The values of density of states near the Fermi level, maximum atomic spin moment, surface energy and work function below were calculated, not measured. They cover 8 films that contain platinum and were obtained with PBE in SIESTA.

```
crystal          crystal structure    film  DOS within 0.2 eV of the Fermi level (states/eV per atom)  max. spin moment of an atom (μB)  surface energy (J/m²)  work function (eV)
FeNiPt(100)                   Imm2   6.7 Å                                                      0.907                             3.224                  2.304                 4.2
FeNiPtMo(110)                 P4mm   5.7 Å                                                      0.987                             3.096                  2.555                 4.4
FeNi2Pt(110)                  Pmmm   4.2 Å                                                      1.036                             3.077                  1.964                 5.0
Fe2NiPt(110)                  Pmmm   8.6 Å                                                      0.875                             3.053                  2.100                 4.8
Fe3Pt(111)              Cu3Au type   4.3 Å                                                      1.134                             3.033                  2.124                 4.7
CoNiPt2(110)                  Pmmm   8.7 Å                                                      1.260                             2.010                  1.906                 5.2
NiPt(101)                   P4/mmm  17.4 Å                                                      1.528                             0.843                  1.953                 5.1
TiAl2CoPt2(010)               Amm2   7.8 Å                                                      0.633                             0.813                  1.876                 4.2
```

As a tendency, a larger work function goes with a higher density of states near the Fermi level. One exception involves Fe2NiPt(110) and FeNiPtMo(110). Of the two, Fe2NiPt(110) has the larger work function, 4.8 eV to 4.4 eV. Its density of states near the Fermi level, at 0.875 states/eV per atom, is lower than the 0.987 states/eV per atom of FeNiPtMo(110). Of all entries, NiPt(101) has the highest density of states near the Fermi level (1.528 states/eV per atom). TiAl2CoPt2(010) has the lowest (0.633 states/eV per atom).